**How crystals of four elements compare: bulk modulus and elastic constant C44**

This table covers 12 crystals of four elements. Its columns show the bulk modulus and elastic constant C44. Each value is the result of a calculation with SevenNet-0, done in SevenNet 0.13.0.

\begin{tabular}{lrrr}
\hline
crystal & structure & bulk modulus (GPa) & C44 (GPa) \\
\hline
Si6GeCO16 & P-4 & 32 & 32.47 \\
Cs2Sc2SO3 & R-3m & 47 & 8.34 \\
Ca2Eu2As2O & I4/mmm & 52 & 14.42 \\
Zn3HgSe2S2 & P3m1 & 56 & 17.26 \\
ZrHfSn2O6 & R3m & 94 & 28.21 \\
Mg2HfSnO6 & R3 & 156 & 82.77 \\
Ba2TiNbO6 & P4/mmm & 157 & 82.00 \\
Sr2ZrTaO6 & P4/mmm & 160 & 51.13 \\
YAlInN3 & P3m1 & 181 & 82.70 \\
TiTaSiC & R3m & 184 & 83.47 \\
Ti3Ir3Si2Ge & P-6 & 199 & 36.82 \\
Zr2NbCN2 & P-3m1 & 278 & 126.55 \\
\hline
\end{tabular}

- Zr2NbCN2 has the highest elastic constant C44 in the table, at 126.55 GPa. Cs2Sc2SO3 has the lowest, at 8.34 GPa.
- Sort the crystals by bulk modulus, and the elastic constant C44 mostly climbs along with it.
- The tendency does not hold for Ti3Ir3Si2Ge and Mg2HfSnO6. With 199 GPa against 156 GPa, Ti3Ir3Si2Ge has the higher bulk modulus, but with 36.82 GPa against 82.77 GPa, its elastic constant C44 is lower.
- Split the table in two. The 3 crystals that contain carbon average 80.83 GPa in elastic constant C44, the rest 44.85 GPa.